## Results for films that contain cobalt: net spin moment per atom and mean nearest-neighbour distance

For 13 films that contain cobalt, the net spin moment per atom and mean nearest-neighbour distance were calculated with PBEsol using VASP. The results are tabulated below.

```
crystal            crystal structure                     film  net moment per atom (μB)  mean nearest-neighbour distance (Å)
Fe2CoPd(110)                  P4/mmm                    3.8 Å                     1.991                                2.372
MnCoNiPt(110)                   Pmm2                    4.3 Å                     1.657                                2.429
Co2Pd(100)                      Immm                    6.5 Å                     1.367                                2.406
Co2Ag(110)                    I4/mmm                    3.8 Å                     1.254                                2.377
CoRh(11-20)                     R-3m                    3.9 Å                     1.251                                2.400
CoPt(001)                       C2/m                   17.7 Å                     1.127                                2.541
Co2PdIr(001)                       –   9 Å, Ir at the surface                     1.084                                2.453
CoNi2(0001)                        –  12 Å, Ni at the surface                     1.008                                2.425
Co2NiPt3(100)                   C2/m                   19.6 Å                     0.889                                2.565
TaCo3(0001)                     R-3m                   10.3 Å                     0.533                                2.459
Cs2ScCoBr6(10-10)              P-3m1                   13.1 Å                     0.200                                2.806
CaCo2As2(101)                      –   7 Å, As at the surface                     0.000                                2.373
SrCo2P2(101)                  I4/mmm                   10.6 Å                     0.000                                2.331
```

Co2Ag(110) and CaCo2As2(101) had nearly the same mean nearest-neighbour distance (2.377 Å and 2.373 Å) but clearly different values of net spin moment per atom (1.254 μB and 0.000 μB). Across these crystals, the net spin moment per atom showed no clear dependence on the mean nearest-neighbour distance. The mean net spin moment per atom was 1.481 μB among the 3 crystals that contain palladium and 0.792 μB among the rest.